## Computed elastic constant C13 and formation energy of selected crystals that contain copper

This table reports calculated elastic constant C13 and formation energy for 13 crystals that contain copper. The calculations used MACE-MPA-0 in MACE 0.3.16.

| crystal | C13 (GPa) | formation energy (eV/atom) |
|---|---|---|
| Co2Cu (I4/mmm) | 133.99 | 0.1086 |
| CoCu2 (I4/mmm) | 118.54 | 0.1312 |
| LaYCu2Te2O2 (P4mm) | 52.50 | -1.9173 |
| NiCu2Ru (R3m) | 106.99 | 0.1341 |
| CuGeO2 (P3m1) | 79.56 | -0.8138 |
| NiCuSn (I4mm) | 93.77 | -0.0393 |
| Cu3Ru (P-6m2) | 97.87 | 0.1559 |
| Co3Ni3Cu2 (P4mm) | 147.18 | 0.0815 |
| TiCuAgW (P4mm) | 124.75 | 0.1161 |
| Cd5CuO6 (P31m) | 80.39 | -1.0147 |
| NiCu2Ru (I4/mmm) | 158.40 | 0.2648 |
| Al2CuAgTe4 (I-42m) | 35.41 | -0.3541 |
| AlNiCu2 (P3m1) | 90.97 | -0.1088 |

Among the entries, the highest elastic constant C13 belongs to NiCu2Ru (I4/mmm), at 158.40 GPa, and the lowest to Al2CuAgTe4, at 35.41 GPa. In most cases, the formation energy is higher where the elastic constant C13 is higher. Co3Ni3Cu2 and Cu3Ru depart from this tendency. Co3Ni3Cu2 has the higher elastic constant C13 (147.18 GPa against 97.87 GPa), yet its formation energy (0.0815 eV/atom) is lower than that of Cu3Ru (0.1559 eV/atom). The 3 crystals that contain cobalt have a mean elastic constant C13 of 133.24 GPa, the others one of 92.06 GPa.